We calculated the defect formation energy, maximum shift of a host atom and outward shift of the neighbours of 12 point defects in crystals that contain aluminium. The method was LDA, and the program was GPAW. The results fill the table below.

```
crystal      crystal structure                                               defect  defect formation energy (eV)  max. shift of a host atom (Å)  mean outward shift of neighbours (Å)
Al2GaP3                   P3m1           P vacancy (next to 4 Al), cell of 23 atoms                          3.98                            0.4                                 -0.17
Al2GaN3                  P-3m1  N vacancy (next to 3 Al and 3 Ga), cell of 23 atoms                          4.52                            0.1                                 -0.02
GaAlAs2                  P-4m2                         Al vacancy, cell of 31 atoms                          4.00                            0.3                                 -0.27
AlGa4As5                    Cm    Ga-on-As antisite (site 1 of 5), cell of 30 atoms                          2.11                            0.0                                 -0.01
AlAg                   WC type                  Al-on-Ag antisite, cell of 36 atoms                          0.67                            0.0                                  0.00
Al2GaAs3                  P3m1    As-on-Al antisite (site 2 of 2), cell of 24 atoms                          2.26                            0.1                                  0.12
Al3Ga4As7                   Cm           Al vacancy (site 1 of 3), cell of 27 atoms                          3.77                            0.4                                 -0.30
Al6As5P                     Cm           As vacancy (site 1 of 5), cell of 23 atoms                          3.82                            0.4                                 -0.16
AlGa3In2Sb6               P3m1    Al-on-In antisite (site 1 of 2), cell of 36 atoms                         -0.22                            0.1                                 -0.11
Al2Ga4As3P3               P3m1     P-on-Al antisite (next to 4 P), cell of 36 atoms                          2.78                            0.1                                  0.01
NbAlRu2                Heusler                  Nb-on-Al antisite, cell of 32 atoms                          1.84                            0.0                                  0.01
AlGa3Sb2As2               P3m1           Sb vacancy (site 2 of 2), cell of 31 atoms                          2.29                            0.5                                 -0.29
```

The maximum shift of a host atom and the outward shift of the neighbours tend to move in opposite directions. Where the maximum shift of a host atom is larger, the outward shift of the neighbours is usually smaller. The As-on-Al antisite in Al2GaAs3 and the Ga-on-As antisite in AlGa4As5 go against the trend. The maximum shift of a host atom is 0.1 Å for the As-on-Al antisite in Al2GaAs3 and 0.0 Å for the Ga-on-As antisite in AlGa4As5. But the outward shift of the neighbours is 0.12 Å for the As-on-Al antisite in Al2GaAs3 and -0.01 Å for the Ga-on-As antisite in AlGa4As5, so it is larger for the As-on-Al antisite in Al2GaAs3. The As-on-Al antisite in Al2GaAs3 has the largest outward shift of the neighbours in the table, at 0.12 Å. The Al vacancy in Al3Ga4As7 has the smallest, at -0.30 Å. The defect energies refer to the pure elements as the source and sink of atoms. The defects themselves are neutral.